### A comparison of density of states near the Fermi level and lattice parameter a across crystals of space group I4mm that contain germanium

The density of states near the Fermi level and lattice parameter a shown below were computed for 7 crystals of space group I4mm that contain germanium using LDA in GPAW.

```
crystal  DOS within 0.2 eV of the Fermi level (states/eV per atom)   a (Å)
SrPtGe3                                                       0.32  4.4479
LaIrGe3                                                       0.29  4.3815
LaRhGe3                                                       0.31  4.3674
LaFeGe3                                                       0.48  4.2687
WSiGe                                                         0.16  3.2357
MoSiGe                                                        0.13  3.2254
VSiGe                                                         0.41  3.1558
```

The density of states near the Fermi level does not follow the lattice parameter a in any recognizable way across these crystals. The largest lattice parameter a in the table belongs to SrPtGe3 (4.4479 Å), and the smallest to VSiGe (3.1558 Å).